### Results for point defects in crystals that contain sulfur: outward shift of the neighbours and maximum shift of a host atom

We calculated the outward shift of the neighbours and maximum shift of a host atom of 13 point defects in crystals that contain sulfur with SevenNet-l3i5, using SevenNet 0.13.0, and collected the results in this table.

\begin{tabular}{lrrrr}
\hline
crystal & crystal structure & defect & mean outward shift of neighbours (Å) & max. shift of a host atom (Å) \\
\hline
Na2S & antifluorite & S vacancy, cell of 47 atoms & 0.30 & 0.3 \\
Ca6SeSO4 & P-3m1 & O vacancy (site 2 of 2), cell of 35 atoms & 0.15 & 0.2 \\
Al2S3 & R-3c & S-on-Al antisite, cell of 30 atoms & 0.10 & 0.3 \\
Zn2Cd3SeS4 & R3m & S vacancy (site 2 of 4), cell of 29 atoms & 0.07 & 0.7 \\
TaBiSN2 & P-6m2 & S vacancy (6-fold site), cell of 29 atoms & 0.05 & 0.1 \\
Cr2CuS4 & spinel & Cu vacancy, cell of 27 atoms & 0.00 & 0.1 \\
GaMo4S8 & F-43m & Mo vacancy, cell of 25 atoms & 0.00 & 0.2 \\
KCrP2S7 & C2 & P-on-S antisite (site 3 of 4), cell of 33 atoms & -0.04 & 0.3 \\
Al2CdS4 & spinel & S vacancy, cell of 27 atoms & -0.04 & 0.7 \\
TaSnS2 & P6\_3/mmc & Sn vacancy, cell of 31 atoms & -0.05 & 0.0 \\
ZnS & R3m & Zn vacancy (site 1 of 5), cell of 29 atoms & -0.06 & 0.1 \\
Zn4SeS3 & P3m1 & Zn vacancy (site 2 of 4), cell of 31 atoms & -0.11 & 0.2 \\
Zn3CdSe2S2 & P3m1 & Se vacancy (next to 3 Cd and 1 Zn), cell of 31 atoms & -0.28 & 0.6 \\
\hline
\end{tabular}

The outward shift of the neighbours doesn't follow the maximum shift of a host atom in any obvious pattern across this table. For the 4 crystals that contain zinc, the mean outward shift of the neighbours comes to −0.10 Å. The remaining crystals average 0.05 Å.